## Properties of point defects in crystals that contain tin: maximum shift of a host atom and defect formation energy

Listed here are 11 point defects in crystals that contain tin with their maximum shift of a host atom and defect formation energy. The values were calculated with PBE, using VASP.

| crystal | crystal structure | defect | max. shift of a host atom (Å) | defect formation energy (eV) |
|---|---|---|---|---|
| HfSi2SnO8 | Cmm2 | O vacancy (site 3 of 4), cell of 23 atoms | 0.66 | 4.296 |
| SnS2 | – | S-on-Sn antisite, sheet, cell of 36 atoms | 0.12 | 3.543 |
| InCuSn2O6 | R3 | In vacancy, cell of 39 atoms | 1.17 | 3.585 |
| GaAgSn2O6 | R3 | Sn interstitial, cell of 41 atoms | 1.80 | 3.472 |
| SiSnC2 | P3m1 | Sn vacancy (site 3 of 3), cell of 35 atoms | 0.19 | 5.605 |
| Si3GeSnC3 | P3m1 | Sn interstitial, cell of 33 atoms | 3.44 | 3.935 |
| Si5SnC6 | P31m | Si vacancy (site 1 of 2), cell of 35 atoms | 0.24 | 7.759 |
| Si2GeSn3N8 | Pm | Ge-on-Si antisite (site 2 of 2), cell of 28 atoms | 0.11 | 2.034 |
| Si6SnPb | R3m | Sn vacancy, cell of 31 atoms | 1.33 | 1.490 |
| Si4Ge5Sn2C | Cm | Ge interstitial, cell of 25 atoms | 0.46 | 2.526 |
| Ba2ZrSnO6 | P4/mmm | O vacancy (next to 1 Sn and 1 Zr), cell of 29 atoms | 0.32 | 4.086 |

In this table the highest defect formation energy belongs to the Si vacancy in Si5SnC6 (7.759 eV) and the lowest to the Sn vacancy in Si6SnPb (1.490 eV). The values give no sign of a systematic link between the defect formation energy and the maximum shift of a host atom. Splitting the table gives a mean defect formation energy of 4.956 eV for the 4 crystals that contain carbon and of 3.215 eV for all others. All defects are taken as neutral, with energies referred to exchange of atoms with the pure elements.